### Poisson's ratio, lattice parameter a and shear modulus in a set of crystals with the zinc-blende structure

For 10 crystals with the zinc-blende structure we calculated the Poisson's ratio, lattice parameter a and shear modulus with PBEsol+D3, using SIESTA 5.4.2, and the results are collected in the following table. The column with the mean atomic mass needs no calculation, since the formula fixes it.

```
crystal  mean atomic mass (u)  Poisson's ratio  a (Å)  shear modulus (GPa)
MgO                      20.2             0.35   4.59                39.49
BP                       20.9             0.13   4.54               159.36
AlP                      29.0             0.28   5.47                45.11
GaN                      41.9             0.27   4.50               100.24
ZnS                      48.7             0.33   5.35                38.98
GaP                      50.3             0.25   5.45                49.84
CdO                      64.2             0.43   5.06                15.81
GaAs                     72.3             0.25   5.67                42.67
InAs                     94.9             0.31   6.08                25.44
InSb                    118.3             0.30   6.51                20.54
```

As a rule of thumb for this table, the Poisson's ratio is lower in crystals whose shear modulus is higher. Not every pair fits. MgO has a shear modulus of 39.49 GPa and InSb one of 20.54 GPa, so the shear modulus of MgO is higher, but the Poisson's ratio of MgO is higher: 0.35, compared with 0.30 for InSb. The highest Poisson's ratio belongs to CdO (0.43). The lowest Poisson's ratio belongs to BP (0.13).